We calculated the band gaps of 10 crystals of space group C2/m that contain oxygen. The method was LDA, and the runs were done in Quantum ESPRESSO. All structures had already been relaxed with PBE. The values here were calculated on those structures. The mean atomic mass needs no calculation of this kind. You can read it off the formula. With LDA, the calculated band gaps usually come out smaller than measured.

```
crystal,mean atomic mass (u),band gap (eV)
Al2O3,20,4.380
TiSi3O8,22,1.646
TiGe3O8,33,1.524
ScInO3,42,2.608
LiFePd2O4,42,0.000
SiSn3O8,43,1.036
Na2VPtO4,44,0.000
Ca2SnPbO6,50,0.841
In2O3,56,0.643
Co3Pd2PtO6,57,0.000
```

The mean atomic mass and the band gap tend to go opposite ways. A higher mean atomic mass usually comes with a smaller band gap. There can be exceptions. Not every pair follows this. For Ca2SnPbO6, the mean atomic mass is 50 u, above the 42 u of LiFePd2O4. But the band gap of Ca2SnPbO6 is 0.841 eV, which is larger than the 0.000 eV of LiFePd2O4.